## Density of states near the Fermi level, mean nearest-neighbour distance, work function and surface energy computed for films that contain niobium

The table lists the density of states near the Fermi level, mean nearest-neighbour distance, work function and surface energy of 6 films that contain niobium, calculated with r2SCAN in VASP 6.6.1.

```
crystal          crystal structure    film  DOS within 0.2 eV of the Fermi level (states/eV per atom)  mean nearest-neighbour distance (Å)  work function (eV)  surface energy (J/m²)
NbW(010)                      Cmmm   9.1 Å                                                       0.79                               2.7327                4.68                    2.8
NbRh(110)                   P4/mmm  10.0 Å                                                       0.94                               2.7320                4.35                    2.6
NbW4(110)                   I4/mmm   9.0 Å                                                       0.66                               2.6805                4.73                    3.3
TiNbSi2Ge2(100)                 C2   8.5 Å                                                       0.50                               2.5291                4.27                    1.7
Zr2NbCN2(010)                 Imm2   4.5 Å                                                       0.41                               2.1782                2.64                    1.6
HfTiNbC3(110)                 I4mm   6.7 Å                                                       0.26                               2.1648                3.71                    1.7
```

NbW4(110) has the highest surface energy in the table, 3.3 J/m², and Zr2NbCN2(010) has the lowest surface energy, 1.6 J/m². The surface energy and the work function tend to rise together: a higher surface energy usually comes with a larger work function.